### Bulk modulus, Poisson's ratio, transverse speed of sound and shear modulus of crystals of space group Cmm2

For 18 crystals of space group Cmm2 I calculated the bulk modulus, Poisson's ratio, transverse speed of sound and shear modulus with MACE-MPA-0, using MACE. The results are in the table below.

| crystal | bulk modulus (GPa) | Poisson's ratio | transverse speed of sound (km/s) | shear modulus (GPa) |
|---|---|---|---|---|
| TaWMo2 | 320.57 | 0.34 | 2.9 | 117.3 |
| Ni3Pt5 | 230.24 | 0.36 | 2.0 | 69.1 |
| Hf2TaIrO8 | 217.82 | 0.34 | 2.9 | 79.9 |
| Zr2HfSiO8 | 205.05 | 0.29 | 4.1 | 102.5 |
| Hf2SiSnO8 | 204.76 | 0.28 | 3.7 | 106.3 |
| TiSiSn2O8 | 199.82 | 0.26 | 4.4 | 111.8 |
| Hf2VRuO8 | 198.06 | 0.32 | 3.2 | 78.6 |
| HfTiNb2O8 | 195.43 | 0.33 | 3.4 | 73.8 |
| ZrSiSn2O8 | 194.80 | 0.28 | 4.2 | 102.4 |
| Zr2TiTa5Si4 | 184.99 | 0.27 | 3.1 | 98.1 |
| Zr2GeSnO8 | 182.36 | 0.29 | 3.9 | 87.9 |
| Al7CoCu4Ir4 | 180.19 | 0.33 | 2.7 | 69.0 |
| Mg2Sb3AsO12 | 167.28 | 0.25 | 4.2 | 98.1 |
| Ba3HfTi2O9 | 130.08 | 0.24 | 3.5 | 80.7 |
| Al2In2AsP3 | 80.15 | 0.31 | 3.0 | 35.4 |
| Ba2CaTi3O9 | 79.64 | 0.26 | 3.0 | 46.5 |
| Si5Sn2Pb | 55.98 | 0.35 | 2.0 | 18.8 |
| AlIn3Sb2As2 | 48.18 | 0.32 | 2.0 | 20.1 |

Sorting by transverse speed of sound puts the crystals roughly, but not exactly, in order of falling Poisson's ratio. Zr2HfSiO8 does not fit the trend. Compared with Ba2CaTi3O9, its transverse speed of sound is higher (4.1 km/s against 3.0 km/s), while its Poisson's ratio is higher (0.29 against 0.26). I also found ZrSiSn2O8 and Ba3HfTi2O9 going against it. With 4.2 km/s against 3.5 km/s, ZrSiSn2O8 has a higher transverse speed of sound than Ba3HfTi2O9, while its Poisson's ratio of 0.28 is higher than that of Ba3HfTi2O9, which is 0.24. For the crystals that contain oxygen, 11 in all, the transverse speed of sound averages 3.7 km/s. For the remaining ones it averages 2.5 km/s.